Data memo: net spin moment per atom and density of states near the Fermi level of films that contain gold

The table lists the net spin moment per atom and density of states near the Fermi level of 11 films that contain gold, calculated with PBE in GPAW 26.7.0.

| crystal | crystal structure | film | net moment per atom (μB) | DOS within 0.2 eV of the Fermi level (states/eV per atom) |
|---|---|---|---|---|
| CrAu4(110) | I4/m | 13.8 Å | 0.81 | 0.47 |
| MnAlAu2(110) | Heusler | 4.5 Å | 1.14 | 0.49 |
| Mg2MnAu(0001) | – | 8 Å, Mn at the surface | 1.05 | 0.50 |
| ZrMnInAu(110) | P4mm | 9.8 Å | 0.70 | 0.75 |
| MnCo2Au(110) | Pmm2 | 8.6 Å | 1.83 | 0.84 |
| CoAu4(311) | – | 12 Å, Co at the surface | 0.41 | 0.88 |
| Fe2CuAuBi2(001) | P-4m2 | 15.2 Å | 0.87 | 1.00 |
| Fe2CuAuSb2(001) | – | 8 Å, Sb at the surface | 0.98 | 1.05 |
| Fe2Au3(001) | – | 10 Å, Fe at the surface | 1.26 | 1.15 |
| Ni2AgAu2(001) | – | 7 Å, Ni at the surface | 0.21 | 1.28 |
| CoAu(110) | P4/mmm | 9.8 Å | 0.94 | 1.43 |

No clear relation between the net spin moment per atom and the density of states near the Fermi level is apparent in these data. For the 4 crystals that contain manganese, the mean density of states near the Fermi level is 0.65 states/eV per atom, compared with 1.04 states/eV per atom for the others. The density of states near the Fermi level ranges from 0.47 states/eV per atom for CrAu4(110) to 1.43 states/eV per atom for CoAu(110).